Density of states near the Fermi level and mean nearest-neighbour distance for a set of films that contain tantalum

Calculated values of the density of states near the Fermi level and mean nearest-neighbour distance follow for 16 films that contain tantalum. The method is r2SCAN, and the program is the unnamed code.

| crystal | crystal structure | film | DOS within 0.2 eV of the Fermi level (states/eV per atom) | mean nearest-neighbour distance (Å) |
|---|---|---|---|---|
| Ta4W(100) | I4/m | 7.3 Å | 0.886 | 2.71 |
| TaWMo2(010) | Cmm2 | 9.1 Å | 0.708 | 2.71 |
| TaGe4Sn3(100) | – | 11 Å, Ta at the surface | 0.455 | 2.60 |
| Ti2Ta3NbSi6(100) | – | 10 Å, Nb at the surface | 0.569 | 2.57 |
| TaWSi4(010) | Cmmm | 8.0 Å | 0.322 | 2.53 |
| Ta2Ni3(110) | P4/nmm | 6.6 Å | 0.613 | 2.49 |
| Ta2BP(11-20) | R-3m | 6.7 Å | 0.469 | 2.27 |
| Ta2WCN2(010) | Amm2 | 13.2 Å | 0.316 | 2.17 |
| TiTaNbC3(11-20) | P3m1 | 4.6 Å | 0.497 | 2.14 |
| YTaC2(11-20) | R-3m | 6.5 Å | 0.133 | 2.14 |
| TaNbC(11-20) | P3m1 | 9.3 Å | 0.531 | 2.13 |
| ZrTa3C4(010) | P2_1/m | 6.4 Å | 0.416 | 2.11 |
| Ta2Mo2CN(100) | I-4m2 | 8.7 Å | 0.700 | 2.10 |
| TaVC2(110) | P4/mmm | 10.9 Å | 0.518 | 2.09 |
| Ta2VC3(010) | Immm | 4.4 Å | 0.405 | 2.09 |
| TaV2MoC4(010) | C2/m | 4.5 Å | 0.646 | 2.05 |

In the table, Ta4W(100) has the highest density of states near the Fermi level, at 0.886 states/eV per atom, and YTaC2(11-20) has the lowest density of states near the Fermi level, at 0.133 states/eV per atom. In this table, the mean nearest-neighbour distance and the density of states near the Fermi level show no clear relation. With mean nearest-neighbour distance values of 2.14 Å and 2.13 Å, YTaC2(11-20) and TaNbC(11-20) are nearly alike in this respect, yet their density of states near the Fermi level is 0.133 states/eV per atom and 0.531 states/eV per atom, respectively. The 3 crystals that contain molybdenum have a mean density of states near the Fermi level of 0.685 states/eV per atom. The others have a mean of 0.472 states/eV per atom.